### Table of mean nearest-neighbour distance and surface energy for films that contain arsenic

For 15 films that contain arsenic, the table gives mean nearest-neighbour distance and surface energy as calculated with PET-OMat-S in UPET 0.3.1.

```
crystal             crystal structure    film  mean nearest-neighbour distance (Å)  surface energy (J/m²)
GaIn2AsN2(010)                   Imm2   3.7 Å                               2.0887                  0.484
Fe2Ni2AsP(11-20)                 R-3m   3.7 Å                               2.2480                  1.337
Ga5InAs3P3(10-10)                P31m   6.0 Å                               2.4011                  0.528
GaInAsP(11-20)                    R3m  10.4 Å                               2.4438                  0.555
Ga3SbAs2(100)                    Imm2   4.1 Å                               2.4710                  0.398
Al2GaIn2As5(11-20)                R3m   6.2 Å                               2.5064                  0.558
Al2GaSbAs2(100)                 I-4m2   8.4 Å                               2.5085                  0.565
Ga3Sb2As(11-20)                  P3m1   4.3 Å                               2.5399                  0.366
CaGa2As2(11-20)                  R-3m   8.1 Å                               2.5503                  0.656
WAs2(100)                        C2/m   8.0 Å                               2.5771                  1.122
Al3BiSbAs(11-20)                 P3m1   8.6 Å                               2.5938                  0.443
Sc6As2S(110)                     C2/m  10.6 Å                               2.6156                  1.256
BaPtAs(001)                     P2_13   6.8 Å                               2.6910                  0.560
CeAg2As2(11-20)                 P-3m1   8.7 Å                               2.6980                  0.771
InBiSbAs(11-20)                   R3m   6.2 Å                               2.8664                  0.282
```

No clear link between mean nearest-neighbour distance and surface energy appears in these data.